For 13 crystals that contain antimony I computed the longitudinal speed of sound, Debye temperature and minimum direct gap with r2SCAN in VASP 6.6.1, and the results are collected in the table below.

| crystal | structure | longitudinal speed of sound (km/s) | elastic Debye temperature (K) | minimum direct gap (eV) |
|---|---|---|---|---|
| PbSb2O6 | P-31m | 5.0 | 361 | 2.925 |
| AlSb | wurtzite | 4.8 | 295 | 1.381 |
| IrSbTe | P2_13 | 4.8 | 334 | 1.338 |
| Al4Sb3P | P-43m | 5.3 | 334 | 1.256 |
| Al4SbAs2P | P3m1 | 5.9 | 389 | 0.929 |
| Al4SbAsP2 | P-42m | 6.4 | 425 | 0.890 |
| Al3GaSb2As2 | Pm | 5.1 | 328 | 0.686 |
| RuSbAs | Pmn2_1 | 5.7 | 420 | 0.584 |
| AlIn2Sb3 | P3m1 | 4.0 | 228 | 0.549 |
| Sr3SbN | Pm-3m | 4.7 | 320 | 0.544 |
| LaPtSb | half-Heusler | 3.7 | 192 | 0.311 |
| Al2GaSbP2 | P3m1 | 6.0 | 402 | 0.307 |
| AlGa2SbAs2 | P3m1 | 5.0 | 329 | 0.236 |

- The minimum direct gap is largest for PbSb2O6, at 2.925 eV, and smallest for AlGa2SbAs2, at 0.236 eV.
- Comparing the Debye temperature with the minimum direct gap row by row, no consistent pattern shows up.
- IrSbTe and AlGa2SbAs2 have nearly the same Debye temperature (334 K and 329 K), yet their minimum direct gap differs clearly, at 1.338 eV and 0.236 eV.
- For the 3 crystals that contain gallium, the mean minimum direct gap is 0.410 eV. The rest of the table averages 1.071 eV.